### Films that contain gallium and their mean nearest-neighbour distance, ionisation energy and minimum direct gap

For each of 9 films that contain gallium, the mean nearest-neighbour distance, ionisation energy and minimum direct gap were calculated using PBEsol as implemented in VASP, and the results are collected in the following table.

```
crystal               crystal structure    film  mean nearest-neighbour distance (Å)  ionisation energy (eV)  minimum direct gap (eV)
Ga3NO3(0001)                     P6_3/m   7.8 Å                                1.814                     5.4                    0.720
Sc2GaN3(10-10)                    P-3m1  10.8 Å                                2.048                     4.3                    1.295
Ga2PN(100)                       Pmn2_1   3.5 Å                                1.946                     5.7                    2.735
Al2GaIn2As5(11-20)                  R3m   8.3 Å                                2.493                     5.1                    1.265
GaSiO3(10-11)                     P-31m  10.1 Å                                1.767                     7.0                    3.241
Al2Ga3SbAs3N3(10-10)               P31m  10.3 Å                                2.089                     4.4                    0.249
Al2Ga2SbAs3(11-20)                  R3m   8.2 Å                                2.465                     5.0                    1.194
Al3GaP4(010)                         Cm   3.9 Å                                2.295                     6.0                    2.215
AlGa2InP4(010)                       Cm   9.8 Å                                2.357                     5.4                    1.683
```

As a rule, though not in every case, the ionisation energy is higher for crystals whose minimum direct gap is larger. A comparison of Sc2GaN3(10-10) and Ga3NO3(0001) runs against this tendency. Sc2GaN3(10-10) has the larger minimum direct gap of the two (1.295 eV against 0.720 eV), while its ionisation energy (4.3 eV) is lower than that of Ga3NO3(0001) (5.4 eV).

The mean minimum direct gap is 0.903 eV for the 3 crystals that contain arsenic and 1.982 eV for those that do not. The values of minimum direct gap span the interval between 0.249 eV, for Al2Ga3SbAs3N3(10-10), and 3.241 eV, for GaSiO3(10-11).